**Computed values of band gap, mean nearest-neighbour distance and net spin moment per atom for crystals that contain oxygen**

The following values of band gap, mean nearest-neighbour distance and net spin moment per atom were computed for 7 crystals that contain oxygen. All calculations were performed with PBEsol in Quantum ESPRESSO 7.5.

| crystal | structure | band gap (eV) | mean nearest-neighbour distance (Å) | net moment per atom (μB) |
|---|---|---|---|---|
| La4NiCuO8 | Cmmm | 0.00 | 2.17 | 0.056 |
| LiMgMn3ZnO8 | R3m | 0.00 | 1.91 | 0.572 |
| NaNiO2 | P6_3/mmc | 0.00 | 1.99 | 0.240 |
| VO2 | rutile | 0.00 | 1.90 | 0.333 |
| Ca2TiCoO6 | P4/mmm | 0.00 | 2.01 | 0.152 |
| FeO | R-3m | 0.00 | 2.11 | 0.000 |
| Hf2TiNbO8 | Cmm2 | 0.00 | 2.01 | 0.082 |

Of the crystals listed, La4NiCuO8 has the largest mean nearest-neighbour distance (2.17 Å), while VO2 has the smallest mean nearest-neighbour distance (1.90 Å). On the whole, a larger mean nearest-neighbour distance is accompanied by a smaller net spin moment per atom, though some exceptions occur.

If La4NiCuO8 is compared with FeO, the tendency is seen to be reversed. The mean nearest-neighbour distance of La4NiCuO8 (2.17 Å) is larger than that of FeO (2.11 Å), whereas its net spin moment per atom (0.056 μB) is larger than that of FeO (0.000 μB). The crystals LiMgMn3ZnO8 and VO2 have nearly the same mean nearest-neighbour distance (1.91 Å and 1.90 Å), yet their values of net spin moment per atom differ clearly: 0.572 μB against 0.333 μB.